Formation energy and Fermi velocity across crystals of space group I-4m2 that contain silicon

Below are 6 crystals of space group I-4m2 that contain silicon. For each, formation energy and Fermi velocity were computed with PBEsol in SIESTA 5.4.2.

```
crystal,formation energy (eV/atom),mean Fermi velocity (×10⁵ m/s)
InSi,0.36,10.4
SiGe,0.23,13.3
SiPb,0.50,12.0
PdPtSi,-0.66,6.7
TaSi,0.08,6.4
GaSi,0.20,11.5
```

SiPb has the highest formation energy in the table, 0.50 eV/atom. PdPtSi has the lowest formation energy, -0.66 eV/atom. Crystals with a higher Fermi velocity tend to have a higher formation energy. SiGe and InSi go against this. SiGe has the higher Fermi velocity (13.3 ×10⁵ m/s against 10.4 ×10⁵ m/s) but the lower formation energy (0.23 eV/atom against 0.36 eV/atom).